Here are calculated values for 7 crystals that contain oxygen, covering effective hole mass, effective electron mass and mean nearest-neighbour distance, obtained with PBEsol using VASP 6.6.1.

| crystal | structure | hole mass (mₑ) | electron mass (mₑ) | mean nearest-neighbour distance (Å) |
|---|---|---|---|---|
| Ba8As4H2O | I4/mmm | 0.30 | 0.20 | 2.817 |
| CaTiPb2O6 | P4mm | 0.70 | 0.39 | 2.065 |
| Pb2O3 | Cmcm | 1.25 | 0.50 | 2.246 |
| Li3AsO4 | Pmn2_1 | 2.86 | 0.59 | 1.803 |
| KNa2Ti2AgO6 | C2 | 2.01 | 0.63 | 2.047 |
| Au2O3 | Fdd2 | 2.05 | 0.93 | 1.979 |
| Ti3SiO8 | P2/m | 1.99 | 0.94 | 1.866 |

The mean nearest-neighbour distance spans from 1.803 Å for Li3AsO4 up to 2.817 Å for Ba8As4H2O. As a rough rule in this table, the effective hole mass is smaller for crystals whose mean nearest-neighbour distance is larger, although not every pair follows it.

One pair that goes against the trend is Pb2O3 and CaTiPb2O6. The mean nearest-neighbour distance is 2.246 Å for Pb2O3 and 2.065 Å for CaTiPb2O6, while the effective hole mass is 1.25 mₑ and 0.70 mₑ, so the effective hole mass of Pb2O3 is larger despite its larger mean nearest-neighbour distance. Despite a very similar mean nearest-neighbour distance, 2.065 Å and 2.047 Å, the effective hole mass of CaTiPb2O6 (0.70 mₑ) is clearly different from that of KNa2Ti2AgO6 (2.01 mₑ).